Results for point defects in crystals that contain zirconium: maximum gap near the Fermi level and maximum atomic spin moment

The table lists the maximum gap near the Fermi level and maximum atomic spin moment of 10 point defects in crystals that contain zirconium, calculated with PBEsol in SIESTA. These calculations were performed on structures that had already been relaxed at the PBE level.

```json
[
  {"crystal": "ZrHf2MoO8", "crystal structure": "Amm2", "defect": "O vacancy (site 2 of 6), cell of 23 atoms", "max. gap near the Fermi level (eV)": 1.250, "max. spin moment of an atom (μB)": 1.676},
  {"crystal": "ZrTiO4", "crystal structure": "I-4m2", "defect": "Sb-doped, cell of 30 atoms", "max. gap near the Fermi level (eV)": 2.222, "max. spin moment of an atom (μB)": 0.196},
  {"crystal": "ZrTiPb2O6", "crystal structure": "Pmm2", "defect": "25% Bi", "max. gap near the Fermi level (eV)": 2.257, "max. spin moment of an atom (μB)": 0.379},
  {"crystal": "ZrHfTi2O8", "crystal structure": "I-4", "defect": "Ti vacancy (site 1 of 2), cell of 23 atoms", "max. gap near the Fermi level (eV)": 2.458, "max. spin moment of an atom (μB)": 0.653},
  {"crystal": "Zr2TiSiO8", "crystal structure": "I-4m2", "defect": "Bi-doped, cell of 48 atoms", "max. gap near the Fermi level (eV)": 2.568, "max. spin moment of an atom (μB)": 0.303},
  {"crystal": "ZrHfO4", "crystal structure": "P-4m2", "defect": "Hf vacancy, cell of 23 atoms", "max. gap near the Fermi level (eV)": 2.991, "max. spin moment of an atom (μB)": 0.696},
  {"crystal": "BaZrO3", "crystal structure": "I4/mcm", "defect": "Ba vacancy, cell of 29 atoms", "max. gap near the Fermi level (eV)": 2.995, "max. spin moment of an atom (μB)": 0.132},
  {"crystal": "ZrO2", "crystal structure": "P2_1/c", "defect": "Zr vacancy, cell of 23 atoms", "max. gap near the Fermi level (eV)": 3.069, "max. spin moment of an atom (μB)": 0.834},
  {"crystal": "Zr3GeO8", "crystal structure": "I-42m", "defect": "Nb-doped, cell of 24 atoms", "max. gap near the Fermi level (eV)": 3.112, "max. spin moment of an atom (μB)": 0.689},
  {"crystal": "ZrHfGe2O8", "crystal structure": "I-4", "defect": "Nb-doped, cell of 24 atoms", "max. gap near the Fermi level (eV)": 3.155, "max. spin moment of an atom (μB)": 0.650}
]
```

In this table, the maximum atomic spin moment does not follow the maximum gap near the Fermi level in any clear way.